Values of maximum shift of a host atom and outward shift of the neighbours are given for 13 point defects in crystals that contain tellurium. All were obtained from rev-vdW-DF2 calculations performed with VASP.

```
crystal,crystal structure,defect,max. shift of a host atom (Å),mean outward shift of neighbours (Å)
GeBi2Sb2Te7,P3m1,"Sb-on-Bi antisite (site 2 of 2), cell of 36 atoms",0.069,-0.05
HfMoTeSe3,P3m1,"Mo vacancy, cell of 23 atoms",0.072,0.04
Mo2TeSe3,P3m1,"Mo-on-Se antisite (site 1 of 3), cell of 24 atoms",0.075,-0.07
Mo4Te5Se3,Pm,"Se vacancy (site 2 of 3), cell of 23 atoms",0.096,-0.06
Sc2SnTe4,R-3m,"Sn vacancy, cell of 27 atoms",0.106,0.00
WMo3Te6Se2,P3m1,"Mo vacancy (site 1 of 3), cell of 35 atoms",0.108,-0.09
ZrHfTe2S2,Pm,"Zr vacancy, cell of 23 atoms",0.115,0.04
W2TeS3,P3m1,"W-on-Te antisite, cell of 24 atoms",0.137,-0.10
NiPtTe2,R3m,"Ni-on-Pt antisite, +1.5% biaxial strain in the (0001) plane, cell of 28 atoms",0.158,-0.10
WMoTe3Se,P3m1,"Se-on-Mo antisite, cell of 24 atoms",0.243,0.17
BiSb3Te3Se3,Cm,"Se-on-Sb antisite (next to 3 Se and 3 Te), cell of 30 atoms",0.286,-0.05
Mo4Te7Se,P3m1,"Te vacancy (site 1 of 7), cell of 35 atoms",0.295,0.19
Mo4Te3Se2S3,Cm,"Mo vacancy (next to 1 S, 2 Se and 3 Te), cell of 23 atoms",0.551,-0.03
```

The Mo vacancy in Mo4Te3Se2S3 has the largest maximum shift of a host atom in the table, 0.551 Å. The smallest value, 0.069 Å, belongs to the Sb-on-Bi antisite in GeBi2Sb2Te7. For these crystals, the maximum shift of a host atom and the outward shift of the neighbours appear unrelated.